Calculated density, band gap and mean nearest-neighbour distance of crystals that contain chlorine

The table below lists density, band gap and mean nearest-neighbour distance for 7 crystals that contain chlorine. All values were calculated at the r2SCAN level with GPAW.

| crystal | structure | density (g/cm³) | band gap (eV) | mean nearest-neighbour distance (Å) |
|---|---|---|---|---|
| TaClF3 | cubic perovskite | 6.849 | 0.00 | 2.19 |
| Hg2PCl | P3m1 | 6.708 | 0.00 | 2.56 |
| SnPbSb2Cl2O4 | Amm2 | 6.266 | 2.22 | 2.37 |
| AgCl | P6_3/mmc | 4.692 | 1.77 | 2.62 |
| BaCl2 | Pnma | 3.886 | 5.56 | 3.13 |
| YCl3 | ReO3 type | 2.234 | 4.51 | 2.63 |
| Na3ClO | Pm-3m | 2.227 | 2.70 | 2.42 |

A higher density mostly goes with a smaller band gap in this set. The tendency does not hold for BaCl2 compared with Na3ClO. With a higher density (3.886 g/cm³, against 2.227 g/cm³ for Na3ClO), BaCl2 has a larger band gap, 5.56 eV against 2.70 eV.